## Crystals of space group C2/m that contain sulfur, with calculated shear modulus, Debye temperature and density

This entry recorded the shear modulus, Debye temperature and density of 12 crystals of space group C2/m that contain sulfur. All values were calculated at the SevenNet-0 level with SevenNet.

```json
[
  {"crystal": "Hf2Te2SeS", "shear modulus (GPa)": 12, "elastic Debye temperature (K)": 143.79, "density (g/cm³)": 7.1},
  {"crystal": "Zn4Te2SeS", "shear modulus (GPa)": 21, "elastic Debye temperature (K)": 225.11, "density (g/cm³)": 6.2},
  {"crystal": "La8TeSe2SO8", "shear modulus (GPa)": 38, "elastic Debye temperature (K)": 300.08, "density (g/cm³)": 6.1},
  {"crystal": "Sn4Te2SeS", "shear modulus (GPa)": 19, "elastic Debye temperature (K)": 193.80, "density (g/cm³)": 5.9},
  {"crystal": "Ge4Te2SeS", "shear modulus (GPa)": 36, "elastic Debye temperature (K)": 289.76, "density (g/cm³)": 5.6},
  {"crystal": "Sn2Te2SeS", "shear modulus (GPa)": 8, "elastic Debye temperature (K)": 129.33, "density (g/cm³)": 5.5},
  {"crystal": "Mn2TeS", "shear modulus (GPa)": 19, "elastic Debye temperature (K)": 229.03, "density (g/cm³)": 5.5},
  {"crystal": "MnBiS2Cl", "shear modulus (GPa)": 16, "elastic Debye temperature (K)": 206.18, "density (g/cm³)": 5.3},
  {"crystal": "GaWS4", "shear modulus (GPa)": 28, "elastic Debye temperature (K)": 282.80, "density (g/cm³)": 5.2},
  {"crystal": "Ta2SO4", "shear modulus (GPa)": 39, "elastic Debye temperature (K)": 332.09, "density (g/cm³)": 5.1},
  {"crystal": "Mg4Te2SeS", "shear modulus (GPa)": 25, "elastic Debye temperature (K)": 287.61, "density (g/cm³)": 4.2},
  {"crystal": "Li3AlGa2S6", "shear modulus (GPa)": 29, "elastic Debye temperature (K)": 393.55, "density (g/cm³)": 3.2}
]
```

Crystals with a higher Debye temperature tended to have a higher shear modulus as well. Compared with La8TeSe2SO8, Li3AlGa2S6 had a higher Debye temperature, 393.55 K against 300.08 K, but a lower shear modulus, 29 GPa against 38 GPa, contrary to the tendency. The highest shear modulus was calculated for Ta2SO4, at 39 GPa, and the lowest shear modulus for Sn2Te2SeS, at 8 GPa.